The shear modulus, formation energy and Poisson's ratio of crystals that contain tin

We computed the shear modulus, formation energy and Poisson's ratio of 13 crystals that contain tin at the PET-OMat-S+D3(BJ) level in UPET, and the table gathers the values.

```
crystal    structure  shear modulus (GPa)  formation energy (eV/atom)  Poisson's ratio
Si5SnN8           Pm                 85.3                     -0.9486            0.284
K8SnPbI12       P2/m                  6.6                     -1.4992            0.286
TiSnS4          Imma                 28.4                     -0.9062            0.244
SiGeSn2          R3m                 32.1                      0.0949            0.240
Sn3Se4S2        C2/m                 18.6                     -0.4298            0.268
Sn3SeS5           Cm                 19.7                     -0.5139            0.263
SnPbCl6           R3                  5.1                     -1.3253            0.318
Si3SnC4        P-43m                151.3                      0.0342            0.183
PtSn2S6        P-3m1                 26.5                     -0.5164            0.239
GeSnSe2S2         Pm                 18.0                     -0.3225            0.297
Pt3SnS8        P-3m1                 39.5                     -0.5039            0.224
MgSn2I6        P-31m                 10.0                     -0.9388            0.333
Cd5SnSeS5         Cm                 12.4                     -0.5946            0.364
```

The Poisson's ratio and the shear modulus largely run against each other here: a higher Poisson's ratio usually comes with a lower shear modulus. Si5SnN8 and PtSn2S6 run against this pattern. Si5SnN8 has the higher Poisson's ratio (0.284 vs. 0.239), and still its shear modulus, 85.3 GPa, is higher than the 26.5 GPa found for PtSn2S6. At the top end of the shear modulus values sits Si3SnC4 with 151.3 GPa. At the bottom end is SnPbCl6 with 5.1 GPa.